## Calculated density and elastic constant C11 of crystals that contain zinc

Calculated density and elastic constant C11 (method PET-OMat-S, code UPET) are tabulated for 11 crystals that contain zinc. The column for mean atomic mass is derived from the formula alone.

\begin{tabular}{lrrrr}
\hline
crystal & structure & density (g/cm³) & mean atomic mass (u) & C11 (GPa) \\
\hline
Zn2Fe3Ni5 & P4/mmm & 8.504 & 59 & 265.7 \\
MnZnSn2O6 & R3 & 6.143 & 45 & 253.2 \\
Zn4GaNi5 & P4/m & 8.583 & 62 & 214.3 \\
ZrZn2 & cubic Laves & 7.247 & 74 & 176.5 \\
Zn3O4 & Fd-3m & 5.544 & 37 & 160.4 \\
Zn6Mo & Fm-3m & 7.052 & 70 & 140.5 \\
Zn4Be4SeS7 & P3m1 & 3.519 & 38 & 125.8 \\
ZnCdSeS & P3m1 & 4.820 & 72 & 76.3 \\
ZnCdSe2 & P3m1 & 5.219 & 84 & 72.7 \\
Mg10ZnPb & P-62m & 3.157 & 43 & 52.5 \\
MgZnSn & half-Heusler & 5.130 & 69 & 51.8 \\
\hline
\end{tabular}

In the table, MgZnSn has the lowest elastic constant C11, 51.8 GPa, and Zn2Fe3Ni5 the highest, 265.7 GPa. A higher elastic constant C11 mostly goes with a higher density. MnZnSn2O6 has a higher elastic constant C11 than ZrZn2, 253.2 GPa against 176.5 GPa, but a lower density, 6.143 g/cm³ against 7.247 g/cm³. This runs against the trend. Zn4Be4SeS7 versus ZnCdSe2 is a further counterexample: the elastic constant C11 is higher for Zn4Be4SeS7 (125.8 GPa against 72.7 GPa), whereas the density is lower for Zn4Be4SeS7 (3.519 g/cm³ against 5.219 g/cm³).